### Point defects in crystals that contain nitrogen: maximum shift of a host atom and outward shift of the neighbours

For 8 point defects in crystals that contain nitrogen, the maximum shift of a host atom and outward shift of the neighbours were obtained from GFN1-xTB calculations carried out with tblite 0.8.0, and the results are collected in the following table.

| crystal | crystal structure | defect | max. shift of a host atom (Å) | mean outward shift of neighbours (Å) |
|---|---|---|---|---|
| Ti3CN2 | P-3m1 | N-on-C antisite, cell of 24 atoms | 0.0 | -0.002 |
| HfTi4N5 | C2/m | N vacancy (next to 2 Hf and 4 Ti), cell of 29 atoms | 0.1 | -0.060 |
| TiN | I4/mmm | N vacancy, +3% biaxial strain in the (001) plane, cell of 31 atoms | 0.1 | -0.084 |
| Si5SnN8 | Pm | Si vacancy (site 2 of 5), cell of 27 atoms | 1.3 | -0.129 |
| B5As2N3 | R3m | B-on-As antisite (site 2 of 2), cell of 40 atoms | 0.2 | -0.227 |
| Ga8As7N | R3 | Ga vacancy (site 3 of 4), cell of 31 atoms | 0.8 | -0.247 |
| Al2In5P5N2 | Imm2 | P vacancy (site 5 of 5), cell of 27 atoms | 0.4 | -0.334 |
| In4P3N | P-43m | P vacancy, cell of 31 atoms | 0.4 | -0.397 |

As a rule, those crystals whose maximum shift of a host atom is larger have an outward shift of the neighbours that is smaller. An exception is the Si vacancy in Si5SnN8 compared with the P vacancy in Al2In5P5N2. Its maximum shift of a host atom is larger: 1.3 Å versus 0.4 Å. Its outward shift of the neighbours is larger: -0.129 Å versus -0.334 Å.

A mean outward shift of the neighbours of -0.049 Å is found for the 3 entries that contain titanium, against -0.267 Å for the rest of the table. The extremes of the outward shift of the neighbours in this set are the N-on-C antisite in Ti3CN2, at -0.002 Å, and the P vacancy in In4P3N, at -0.397 Å, the former being the largest and the latter the smallest.